### Crystals of space group R3m that contain sulfur compared by minimum direct gap and effective electron mass

For 8 crystals of space group R3m that contain sulfur, the table gives the minimum direct gap and effective electron mass as calculated with LDA in CP2K. The structures come from an earlier relaxation with PBEsol.

| crystal | minimum direct gap (eV) | electron mass (mₑ) |
|---|---|---|
| CuSbS2 | 1.031 | 0.681 |
| Al2CS | 1.734 | 0.312 |
| Hg6Pb2Te6SeS | 0.659 | 0.237 |
| Mg2Zn3SeS4 | 1.508 | 0.164 |
| Zn4CdS5 | 1.391 | 0.146 |
| MgZn3HgS5 | 0.784 | 0.129 |
| Zn3Cd2SeS4 | 1.042 | 0.115 |
| Zn3Cd2Se2S3 | 1.014 | 0.100 |

Of all entries, Al2CS shows the largest minimum direct gap (1.734 eV), while Hg6Pb2Te6SeS shows the smallest minimum direct gap (0.659 eV). The effective electron mass does not follow the minimum direct gap in any clear way across these crystals.